Calculated surface energy and work function of films that contain niobium

We calculated the surface energy and work function of 15 films that contain niobium with PBE, using VASP, and collected the results in this table.

| crystal | crystal structure | film | surface energy (J/m²) | work function (eV) |
|---|---|---|---|---|
| TaNbC(11-20) | P3m1 | 6.3 Å | 3.30 | 3.5 |
| TaNbC2(110) | P4/mmm | 11.2 Å | 1.50 | 3.6 |
| TiNbGe2(010) | Cmmm | 9.5 Å | 1.02 | 3.7 |
| NbC(110) | zinc blende | 6.8 Å | 1.90 | 3.9 |
| Hf3NbN4(100) | C2/m | 15.5 Å | 2.55 | 4.0 |
| TiNbO4(001) | P2_1/c | 7.6 Å | 1.10 | 4.0 |
| TaNbSi2(010) | Amm2 | 8.2 Å | 2.09 | 4.0 |
| TaNbN2(100) | Amm2 | 10.3 Å | 2.98 | 4.2 |
| NbGe2(0001) | P6_222 | 4.5 Å | 1.57 | 4.3 |
| Nb3Co8(100) | C2/m | 12.0 Å | 2.58 | 4.3 |
| TaNbGa6(010) | C2/m | 7.7 Å | 1.41 | 4.3 |
| Ta2NbSi3Ge3(001) | C2 | 13.4 Å | 2.02 | 4.3 |
| TaNbP4(010) | Cm | 9.9 Å | 1.85 | 4.5 |
| Nb3ZnNi(110) | I4mm | 7.0 Å | 1.86 | 4.5 |
| TaNbAsP(010) | Pc | 4.8 Å | 1.64 | 4.6 |

For this set, the surface energy and the work function look largely unrelated. On average, the work function is 3.7 eV for the 3 crystals that contain carbon and 4.2 eV for the rest. Among these, TaNbAsP(010) has the largest work function (4.6 eV) and TaNbC(11-20) has the smallest work function (3.5 eV).